## Crystals of the WC type compared by density of states near the Fermi level and lattice parameter c

Take 10 crystals of the WC type. Their density of states near the Fermi level and lattice parameter c were worked out with PBE in GPAW 26.7.0, and that is what the table shows. We didn't calculate the mean atomic mass. You can read it off the chemical formula.

| crystal | DOS within 0.2 eV of the Fermi level (states/eV per atom) | mean atomic mass (u) | c (Å) |
|---|---|---|---|
| GeC | 0.4 | 42.32 | 2.7689 |
| MoN | 0.6 | 54.98 | 2.8473 |
| NbC | 0.8 | 52.46 | 2.8743 |
| NbN | 0.1 | 53.46 | 2.8752 |
| AlNi | 0.4 | 42.84 | 3.8324 |
| RuMo | 0.9 | 98.51 | 4.4391 |
| AgIr | 1.2 | 150.05 | 4.8530 |
| LiHf | 1.1 | 92.72 | 5.4600 |
| InCd | 0.4 | 113.61 | 5.4874 |
| LuY | 1.8 | 131.94 | 5.5743 |

LuY comes out with the highest density of states near the Fermi level in the table, 1.8 states/eV per atom, while NbN has the lowest, 0.1 states/eV per atom. The mean atomic mass and the density of states near the Fermi level go the same way on the whole, in that the higher the one, the higher the other, as a rule rather than without fail. Compare InCd with NbC. The mean atomic mass is higher for InCd (113.61 u against 52.46 u), but the density of states near the Fermi level of InCd is lower (0.4 states/eV per atom against 0.8 states/eV per atom). NbC and NbN have nearly the same mean atomic mass, 52.46 u and 53.46 u, yet their densities of states near the Fermi level are clearly apart, at 0.8 states/eV per atom and 0.1 states/eV per atom.